## Electron affinity, ionisation energy and minimum direct gap across films that contain fluorine

For 6 films that contain fluorine, we calculated the electron affinity, ionisation energy and minimum direct gap with rSCAN, using VASP, and collect the results here. Geometries were relaxed with PBEsol before the runs reported here.

| crystal | crystal structure | film | electron affinity (eV) | ionisation energy (eV) | minimum direct gap (eV) |
|---|---|---|---|---|---|
| LiF(001) | rock salt | 16.0 Å | 0.445 | 8.18 | 7.837 |
| YF3(10-10) | P-3m1 | 17.0 Å | 1.526 | 9.49 | 8.024 |
| SnF2(001) | P4_12_12 | 12.4 Å | 2.218 | 5.98 | 4.357 |
| Sc3C2F(11-20) | P-3m1 | 8.3 Å | 2.883 | 3.48 | 0.611 |
| Li2PtF6(001) | P4_2/mnm | 4.6 Å | 4.435 | 7.32 | 2.880 |
| CaHgF4(100) | Cmmm | 10.9 Å | 5.975 | 8.27 | 2.471 |

On the whole, entries whose electron affinity is larger show a smaller minimum direct gap. YF3(10-10) runs against this trend: its electron affinity is larger than that of LiF(001) (1.526 eV against 0.445 eV), yet its minimum direct gap, at 8.024 eV, is larger than the 7.837 eV of LiF(001). In this set, the minimum direct gap is largest for YF3(10-10) (8.024 eV) and smallest for Sc3C2F(11-20) (0.611 eV).